### Computed elastic constant C12, elastic constant C13 and elastic constant C33 for a set of crystals of space group I-4m2

We report the elastic constant C12, elastic constant C13 and elastic constant C33 of 8 crystals of space group I-4m2. Every value results from a calculation with PBE in CP2K.

| crystal | C12 (GPa) | C13 (GPa) | C33 (GPa) |
|---|---|---|---|
| AlB2N3 | 33.64 | 153.9 | 585.4 |
| AlB2P3 | 28.09 | 69.1 | 262.7 |
| ZrHfTiSiO8 | 83.67 | 136.2 | 411.7 |
| AlB2AsP2 | 25.44 | 65.2 | 239.2 |
| AlB2As3 | 22.82 | 56.5 | 202.1 |
| MgScS2I | 45.69 | 41.7 | 79.7 |
| TiSi2C3 | 42.83 | 127.3 | 324.4 |
| ZrHfO4 | 103.24 | 139.0 | 223.2 |

The table spans elastic constant C33 values between 79.7 GPa, for MgScS2I, and 585.4 GPa, for AlB2N3. The elastic constant C13 and the elastic constant C33 follow a common trend: where the elastic constant C13 is higher, the elastic constant C33 is usually higher too. Compared with AlB2P3, ZrHfO4 has a higher elastic constant C13 (139.0 GPa against 69.1 GPa), yet a lower elastic constant C33 (223.2 GPa against 262.7 GPa), contrary to the trend.